### Films with (11-20) faces: calculated work function and density of states near the Fermi level

For 10 films with (11-20) faces, the work function and density of states near the Fermi level were calculated with RPBE using VASP 6.6.1, and the results are given below. Before these calculations, all structures had been relaxed with PBE.

| crystal | crystal structure | film | work function (eV) | DOS within 0.2 eV of the Fermi level (states/eV per atom) |
|---|---|---|---|---|
| Li2F(11-20) | CdI2 type | 4.3 Å | 2.6 | 0.25 |
| BaSi2(11-20) | CdI2 type | 12.2 Å | 2.9 | 0.30 |
| ZrTiCS(11-20) | R3m | 10.0 Å | 3.3 | 0.36 |
| Li6Ga2InCd(11-20) | – | 9 Å, Cd at the surface | 3.6 | 0.37 |
| NbN(11-20) | WC type | 5.9 Å | 3.9 | 0.61 |
| Al(11-20) | – | 10 Å, Al at the surface | 4.0 | 0.50 |
| CoAg(11-20) | WC type | 8.1 Å | 4.0 | 1.11 |
| CoRh(11-20) | WC type | 8.0 Å | 4.2 | 1.33 |
| MoP(11-20) | WC type | 6.5 Å | 4.4 | 0.76 |
| NiPd(11-20) | WC type | 8.1 Å | 4.5 | 1.59 |

The work function ranges from 2.6 eV for Li2F(11-20) to 4.5 eV for NiPd(11-20). The work function generally follows the density of states near the Fermi level: a higher density of states near the Fermi level mostly comes with a larger work function. The tendency does not hold for NbN(11-20) and Al(11-20). With 0.61 states/eV per atom against 0.50 states/eV per atom, NbN(11-20) leads in density of states near the Fermi level, while its work function of 3.9 eV is smaller than the 4.0 eV of Al(11-20).